**Calculated band gaps of crystals of three elements**

Here we collect the band gaps of 12 crystals of three elements. The values come from calculations with r2SCAN, run in VASP 6.6.1. The crystal structures had been relaxed with PBEsol before these calculations. The mean atomic mass is set by the formula of each crystal. The calculations do not affect it.

| crystal | structure | band gap (eV) | mean atomic mass (u) |
|---|---|---|---|
| KClO4 | I4_1/a | 6.18 | 23 |
| Mg3Hf2O7 | Cmc2_1 | 5.32 | 45 |
| ZrTiO4 | Pmn2_1 | 3.83 | 34 |
| TaVO5 | Pmn2_1 | 1.92 | 45 |
| Sc5In3N8 | Cmm2 | 1.82 | 43 |
| TiSi3C4 | P3m1 | 1.33 | 23 |
| InSbSe3 | Cc | 0.90 | 95 |
| AlRu4Si3 | Im-3m | 0.00 | 64 |
| Ga2Cd3Pt3 | Pmm2 | 0.00 | 133 |
| Ca2CoAg | P4/mmm | 0.00 | 62 |
| BaY2Zr | P-6m2 | 0.00 | 102 |
| GaMoAs | I4mm | 0.00 | 80 |

Among these crystals, 4 contain oxygen. Their mean band gap is 4.31 eV. For the rest it is 0.51 eV. The band gap tends to fall as the mean atomic mass rises. When the mean atomic mass is higher, the band gap is mostly smaller. Mg3Hf2O7 and TiSi3C4 go against this trend. Mg3Hf2O7 has the higher mean atomic mass of the two, 45 u against 23 u. Yet its band gap is larger: 5.32 eV against 1.33 eV.